The table lists 8 crystals of space group P3m1 with their formation energy, Fermi velocity and mean nearest-neighbour distance. Every value comes from my PBEsol calculations in VASP 6.6.1.

<table>
<tr><th>crystal</th><th>formation energy (eV/atom)</th><th>mean Fermi velocity (×10⁵ m/s)</th><th>mean nearest-neighbour distance (Å)</th></tr>
<tr><td>EuSiN2</td><td>-0.81</td><td>1.395</td><td>1.88</td></tr>
<tr><td>NbCrCN</td><td>-0.48</td><td>2.668</td><td>2.08</td></tr>
<tr><td>WMoB</td><td>-0.18</td><td>5.773</td><td>2.16</td></tr>
<tr><td>MnFeNi</td><td>0.01</td><td>2.797</td><td>2.37</td></tr>
<tr><td>AgSn</td><td>0.07</td><td>10.985</td><td>2.90</td></tr>
<tr><td>MnFeNiPd</td><td>0.07</td><td>2.679</td><td>2.40</td></tr>
<tr><td>MgSiBi2</td><td>0.27</td><td>3.557</td><td>2.70</td></tr>
<tr><td>HgGeN2</td><td>0.53</td><td>1.724</td><td>1.94</td></tr>
</table>

The mean nearest-neighbour distance ranges from 1.88 Å for EuSiN2 up to 2.90 Å for AgSn. As far as I can see, Fermi velocity and mean nearest-neighbour distance tend to rise together here. Compare WMoB with MnFeNiPd. The Fermi velocity of WMoB is 5.773 ×10⁵ m/s, that of MnFeNiPd 2.679 ×10⁵ m/s, but the mean nearest-neighbour distance of WMoB, 2.16 Å, is smaller than that of MnFeNiPd, 2.40 Å.